Computed density of states near the Fermi level, mean nearest-neighbour distance and surface energy of films that contain silicon

I computed density of states near the Fermi level, mean nearest-neighbour distance and surface energy for 6 films that contain silicon with PBEsol, using the unnamed plane-wave code. The results are in the table.

```
crystal         crystal structure    film  DOS within 0.2 eV of the Fermi level (states/eV per atom)  mean nearest-neighbour distance (Å)  surface energy (J/m²)
BaPtSi3(100)                 I4mm   6.6 Å                                                       0.53                               2.6001                  1.016
ThOsSi3(100)                 I4mm  12.6 Å                                                       0.43                               2.4975                  1.716
PtSi(110)                    Pnma   9.1 Å                                                       0.34                               2.3678                  1.676
NiSi2(311)               fluorite   4.9 Å                                                       0.43                               2.2835                  1.749
TiSi(110)                    Pnma   9.5 Å                                                       0.58                               2.4383                  2.088
Si2Ge3C(11-20)               P3m1   5.6 Å                                                       0.24                               2.1497                  0.764
```

The density of states near the Fermi level and the mean nearest-neighbour distance tend to rise together in this table. Compare NiSi2(311) and PtSi(110). The density of states near the Fermi level of NiSi2(311) is higher (0.43 states/eV per atom against 0.34 states/eV per atom), but its mean nearest-neighbour distance, 2.2835 Å, is smaller than that of PtSi(110), 2.3678 Å. The density of states near the Fermi level ranges from 0.24 states/eV per atom for Si2Ge3C(11-20) to 0.58 states/eV per atom for TiSi(110).